## Surface energy and mean nearest-neighbour distance of films with (110) faces

For 14 films with (110) faces, the table gives the surface energy and mean nearest-neighbour distance as calculated with MACE-MPA-0. The calculations were run in MACE.

| crystal | crystal structure | film | surface energy (J/m²) | mean nearest-neighbour distance (Å) |
|---|---|---|---|---|
| FePd3(110) | Pmmm | 4.5 Å | 1.375 | 2.6145 |
| AlN(110) | zinc blende | 9.3 Å | 2.185 | 1.8635 |
| TaNb3(110) | Fm-3m | 9.3 Å | 2.070 | 2.8416 |
| Mo(110) | bcc | 6.6 Å | 2.830 | 2.7066 |
| ZrTiSi4(110) | F222 | 8.5 Å | 1.980 | 2.5480 |
| ZrSnS4(110) | Imma | 5.1 Å | 0.338 | 2.4248 |
| Fe2NiRu(110) | P4/mmm | 8.4 Å | 1.996 | 2.4581 |
| CoCu2(110) | I4/mmm | 3.5 Å | 1.649 | 2.3854 |
| SnSe(110) | rock salt | 6.3 Å | 0.422 | 2.9455 |
| Cu(110) | fcc | 3.8 Å | 1.533 | 2.4533 |
| MnNi(110) | CsCl type | 8.3 Å | 1.697 | 2.4787 |
| Nb(110) | bcc | 9.4 Å | 2.045 | 2.8726 |
| Pt(110) | fcc | 12.6 Å | 2.074 | 2.7402 |
| Al2NiRu(110) | P4/mmm | 4.2 Å | 1.965 | 2.4846 |

In this table, the surface energy and the mean nearest-neighbour distance are not related in any clear way. The mean nearest-neighbour distance ranges from 1.8635 Å for AlN(110) to 2.9455 Å for SnSe(110).